Formation energy, density of states near the Fermi level and Fermi velocity for a set of crystals that contain copper

The table below lists the formation energy, density of states near the Fermi level and Fermi velocity of 10 crystals that contain copper, calculated with r2SCAN in GPAW. The mean atomic mass in the table is not a result of the calculations. It follows directly from the formula.

| crystal | mean atomic mass (u) | formation energy (eV/atom) | DOS within 0.2 eV of the Fermi level (states/eV per atom) | mean Fermi velocity (×10⁵ m/s) |
|---|---|---|---|---|
| CuSbS2 (R3m) | 62.36 | -0.057 | 0.555 | 4.7 |
| InNi2Cu (F-43m) | 73.94 | 0.007 | 0.574 | 5.9 |
| TaAlCu2 (P4/mmm) | 83.76 | -0.121 | 0.441 | 6.5 |
| GaCuTe2 (R-3m) | 97.12 | -0.119 | 0.583 | 6.6 |
| Cu2SbBr (R-3m) | 82.19 | -0.062 | 0.319 | 7.2 |
| MgGaCu2 (I-4m2) | 55.28 | -0.077 | 0.291 | 9.2 |
| Mg2CuGe (F-43m) | 46.20 | 0.122 | 0.406 | 9.4 |
| Li2InCu (F-43m) | 48.06 | -0.242 | 0.308 | 10.5 |
| AlCu2Pt (Heusler) | 87.29 | -0.370 | 0.303 | 10.8 |
| AlCuAgPd (F-43m) | 76.20 | -0.318 | 0.310 | 11.3 |

Crystals with a higher density of states near the Fermi level mostly have a lower Fermi velocity. This does not hold for AlCuAgPd and MgGaCu2. Although AlCuAgPd has a higher density of states near the Fermi level, 0.310 states/eV per atom against 0.291 states/eV per atom, its Fermi velocity of 11.3 ×10⁵ m/s is higher than the 9.2 ×10⁵ m/s of MgGaCu2.